Listed below are the formation energy and lattice parameter a of 12 crystals of space group P4/mmm that contain tantalum. All values were calculated at the PBE level, with ABINIT used throughout.

| crystal | formation energy (eV/atom) | a (Å) |
|---|---|---|
| HfTa3C4 | -0.749 | 3.1924 |
| ZrTa | 0.210 | 2.9205 |
| TaNbC2 | -0.639 | 3.1731 |
| Ba2TaAlO6 | -2.926 | 4.0291 |
| Ba2TaInO6 | -2.579 | 4.1617 |
| Ba2TaGaO6 | -2.663 | 4.0495 |
| Ba2LaTaO6 | -2.823 | 4.3894 |
| TaCo2Ir | -0.392 | 3.7627 |
| TaAlRu2 | -0.663 | 3.1179 |
| TiTa3C4 | -0.751 | 3.1452 |
| TaRh2Ir | -0.637 | 3.8920 |
| TiTa | 0.121 | 2.7976 |

A tendency is observed for the formation energy to be lower where the lattice parameter a is larger. A departure from this tendency is seen for TaRh2Ir and TiTa3C4. Although the lattice parameter a of TaRh2Ir (3.8920 Å) is larger than that of TiTa3C4 (3.1452 Å), its formation energy is higher, at -0.637 eV/atom against -0.751 eV/atom. The 4 crystals that contain oxygen have a mean lattice parameter a of 4.1574 Å, while the mean for the others is 3.2502 Å.